**Lattice parameter a, shear modulus, bulk modulus and formation energy of crystals of space group Pmmm that contain nitrogen**

What we had here were 8 crystals of space group Pmmm that contain nitrogen, and for each of them we calculated the lattice parameter a, shear modulus, bulk modulus and formation energy with PET-OMat-S, using UPET 0.3.1.

| crystal | a (Å) | shear modulus (GPa) | bulk modulus (GPa) | formation energy (eV/atom) |
|---|---|---|---|---|
| YSc2GaN4 | 3.21 | 104.10 | 177.72 | -1.368 |
| YSc2AlN4 | 3.16 | 128.00 | 190.36 | -1.618 |
| YSc2N3 | 3.29 | 134.14 | 175.21 | -1.847 |
| Y3Sc4InN8 | 3.34 | 117.09 | 165.33 | -1.551 |
| YSc2InN4 | 3.31 | 107.42 | 170.22 | -1.305 |
| Y2Sc3AlN6 | 3.25 | 122.48 | 177.89 | -1.621 |
| ZrNbCN | 3.23 | 145.35 | 252.48 | -1.081 |
| YScAlN3 | 3.18 | 115.16 | 184.29 | -1.459 |

For lattice parameter a, the range ran from 3.16 Å for YSc2AlN4 up to 3.34 Å for Y3Sc4InN8. On the whole, bulk modulus and lattice parameter a pulled in opposite directions here. Where the bulk modulus was higher, the lattice parameter a was mostly smaller. Take ZrNbCN and YScAlN3. ZrNbCN had a higher bulk modulus (252.48 GPa vs. 184.29 GPa) but a larger lattice parameter a (3.23 Å vs. 3.18 Å), which went against the trend. Down the group, YSc2AlN4 3.16 Å, YSc2GaN4 3.21 Å, YSc2InN4 3.31 Å, each step gave a greater value of lattice parameter a than the one before. Among the 3 crystals that contain aluminium, the average lattice parameter a was 3.20 Å, against 3.28 Å among all the others.